### Formation energy, density of states near the Fermi level and density of crystals of three elements

For 14 crystals of three elements, the formation energy, density of states near the Fermi level and density were calculated with PBEsol, using VASP. The results are given in the following table.

```
crystal            formation energy (eV/atom)  DOS within 0.2 eV of the Fermi level (states/eV per atom)  density (g/cm³)
Ta3Nb2P5 (Cm)                           −1.05                                                      0.162              9.5
Hf3As2S3 (P-62m)                        −1.16                                                      0.167              8.2
ZrCdH3 (Cmcm)                           −0.18                                                      0.250              6.2
LiIn2Cu (F-43m)                         −0.02                                                      0.271              6.9
NaPbAs (P4_2/mmc)                       −0.03                                                      0.281              5.6
CdCu2Ag (P4/mmm)                         0.06                                                      0.289              9.8
Mg6CuAu (P4/mmm)                        −0.15                                                      0.342              4.6
NiAuSi4 (P4/mmm)                        −0.11                                                      0.379              6.6
Al5NiRh2 (Pmm2)                         −0.58                                                      0.394              6.0
Hf2GeO3 (P-6m2)                         −2.10                                                      0.590             10.1
ZrFeH2 (Cmmm)                           −0.33                                                      0.634              7.2
Ru4Si3Ge (Pm)                           −0.51                                                      0.669              8.6
MgAuPt4 (P-6)                           −0.32                                                      0.681             18.0
Al2GaCo2 (P3m1)                         −0.42                                                      0.796              6.1
```

The values in the table gave no indication that the density of states near the Fermi level depended on the formation energy in a systematic way. Among these crystals, Ta3Nb2P5 had the lowest density of states near the Fermi level (0.162 states/eV per atom) and Al2GaCo2 the highest (0.796 states/eV per atom).